For 13 crystals of space group R3m, the minimum direct gaps were calculated with GLLB-SC in GPAW 26.7.0 and collected in the table below. All crystal structures came from an earlier relaxation with PBE. Mean atomic masses were taken from the formulas, not from the calculations.

| crystal | minimum direct gap (eV) | mean atomic mass (u) |
|---|---|---|
| Sr2ClF3 | 10.7 | 44.6 |
| Al2O3 | 7.1 | 20.4 |
| GaAlN2 | 4.1 | 31.2 |
| PbTiO3 | 4.0 | 60.6 |
| Ga2O3 | 3.6 | 37.5 |
| ScAgS2 | 3.2 | 54.2 |
| Zn2SeS | 2.5 | 60.4 |
| In2O3 | 2.4 | 55.5 |
| CdPbTeSe | 1.3 | 131.5 |
| AlInAs2 | 1.0 | 72.9 |
| MgHgSe2 | 0.9 | 95.7 |
| SiGe | 0.8 | 50.4 |
| Cd2TeSe | 0.7 | 107.8 |

- In most pairs of crystals, the one with the larger minimum direct gap had the lower mean atomic mass.
- PbTiO3 and SiGe did not fit this. The minimum direct gap of PbTiO3 was larger (4.0 eV against 0.8 eV), but its mean atomic mass, 60.6 u, was higher than the 50.4 u of SiGe.
- Sr2ClF3 came out with the largest minimum direct gap (10.7 eV), while Cd2TeSe had the smallest (0.7 eV).